# A table of degree of spin polarisation near the Fermi level, net spin moment per atom and Fermi velocity for crystals of two elements

For this table we took 11 crystals of two elements and ran revPBE calculations in SIESTA to get their degree of spin polarisation near the Fermi level, net spin moment per atom and Fermi velocity. We did not relax the structures in these runs. That had been done beforehand with PBEsol. The mean atomic mass column came from the formulas, not from the calculations.

```
crystal,degree of spin polarisation (%),net moment per atom (μB),mean Fermi velocity (×10⁵ m/s),mean atomic mass (u)
CoAg2 (CdI2 type),67,0.6,3.89,91.56
MnPd (CsCl type),39,2.2,6.49,80.68
MnPt (CsCl type),39,2.2,6.36,125.01
CrNi3 (I4/mmm),43,0.3,2.50,57.02
Ni3Cu (I4/mmm),69,0.4,2.21,59.91
Fe3Pt (Cu3Au type),59,2.1,3.27,90.65
CrTe (NiAs type),37,1.8,3.92,89.80
FeNi3 (I4/mmm),69,1.2,2.44,57.98
MnFe3 (P4/mmm),42,1.8,2.58,55.62
CoCu2 (CdI2 type),56,0.5,4.04,62.01
FeNi (WC type),56,1.6,3.55,57.27
```

We saw degree of spin polarisation near the Fermi level run against Fermi velocity in the main, so that a higher Fermi velocity usually went with a lower degree of spin polarisation near the Fermi level. Take CoAg2 and CrNi3. CoAg2 had a higher Fermi velocity (3.89 ×10⁵ m/s vs. 2.50 ×10⁵ m/s) but a higher degree of spin polarisation near the Fermi level (67 % vs. 43 %), which went against the trend.

The Fermi velocity alone did not settle the degree of spin polarisation near the Fermi level. CoAg2 at 3.89 ×10⁵ m/s and CrTe at 3.92 ×10⁵ m/s were close in Fermi velocity, yet their degrees of spin polarisation near the Fermi level were 67 % and 37 %. We grouped together the 3 crystals that contain manganese. Their degree of spin polarisation near the Fermi level averaged 40 %, while the other crystals averaged 57 %.